The 15 films that contain cobalt in this table are compared by density of states near the Fermi level and work function. The calculations used PBE and were run in CP2K. Structural relaxation preceded the calculations and was done with PBEsol.

```
crystal            crystal structure                     film  DOS within 0.2 eV of the Fermi level (states/eV per atom)  work function (eV)
Co3Ge2(11-20)                  P-6m2                    3.9 Å                                                      1.255               4.624
CoMo2(101)                    I4/mcm                    7.4 Å                                                      1.222               3.778
Ti2Al3Co5(110)                     –  10 Å, Ti at the surface                                                      0.976               4.665
CoPtO2(11-20)                   R-3m                    4.2 Å                                                      0.848               4.631
CoNiSiGe(010)                 Pmn2_1                   10.5 Å                                                      0.781               4.791
Al2CoNi(001)                    P2_1                   13.7 Å                                                      0.691               4.504
CoWP(001)                       Pnma                   10.0 Å                                                      0.642               4.344
Ti4Co5Si6(110)                     –   9 Å, Ti at the surface                                                      0.639               4.305
CoNiMoSi3(11-20)                 R3m                    7.5 Å                                                      0.622               4.561
CoNiSi2(010)                       –  12 Å, Co at the surface                                                      0.505               4.101
Al2Fe3Co5(110)                     –  10 Å, Al at the surface                                                      0.494               4.767
CoRuSi2(100)                    P2_1                   13.7 Å                                                      0.466               4.509
CoW2B2(100)                     Immm                    9.5 Å                                                      0.465               4.752
CoNiSi2Ge2(11-20)               R-3m                    3.9 Å                                                      0.463               4.301
CoPtSiGe(001)                   P2_1                   16.5 Å                                                      0.404               5.213
```

The density of states near the Fermi level is highest for Co3Ge2(11-20) (1.255 states/eV per atom) and lowest for CoPtSiGe(001) (0.404 states/eV per atom). Sorted by work function, the crystals show no systematic order in density of states near the Fermi level. Compare Co3Ge2(11-20) and CoPtO2(11-20). Their work functions, 4.624 eV and 4.631 eV, are close, while their densities of states near the Fermi level, 1.255 states/eV per atom and 0.848 states/eV per atom, differ markedly. Of the crystals in the table, 7 contain silicon. Their mean density of states near the Fermi level is 0.554 states/eV per atom, against 0.824 states/eV per atom for the remaining crystals.